For 11 crystals that contain niobium we calculated the band gaps with HSEsol, using VASP. The results are collected in the table below. Structural relaxation was done separately, with LDA, ahead of the calculations reported here. The mean atomic mass follows from the formula, so it does not depend on the method used.

| crystal | mean atomic mass (u) | band gap (eV) |
|---|---|---|
| NbN (zinc blende) | 53.46 | 0.00 |
| NbN (I4_1md) | 53.46 | 0.88 |
| LaNbO4 (P-4m2) | 49.30 | 2.74 |
| YNbO4 (P-4m2) | 40.97 | 3.05 |
| TaNbO5 (Pm) | 50.55 | 3.43 |
| NbAlO4 (P-4m2) | 30.65 | 3.60 |
| LiNbO3 (R-3c) | 29.57 | 3.81 |
| LaNbSi2O8 (I-4m2) | 34.66 | 3.82 |
| LaNbGe2O8 (I-4m2) | 42.09 | 3.97 |
| LaNbSiGeO8 (I-4m2) | 38.38 | 4.00 |
| LiNbO3 (R3c) | 29.57 | 4.86 |

In most rows, a higher mean atomic mass is paired with a smaller band gap. Treat this as a tendency, not a rule. When LaNbGe2O8 and NbAlO4 are compared, the tendency is reversed: LaNbGe2O8 has the higher mean atomic mass, 42.09 u against 30.65 u, yet its band gap is larger, 3.97 eV against 3.60 eV. A second exception is LaNbSiGeO8, which has a higher mean atomic mass than LiNbO3 (R-3c) (38.38 u against 29.57 u), yet its band gap is larger than that of LiNbO3 (R-3c) (4.00 eV against 3.81 eV). The band gap spans a range from 0.00 eV for NbN (zinc blende) up to 4.86 eV for LiNbO3 (R3c).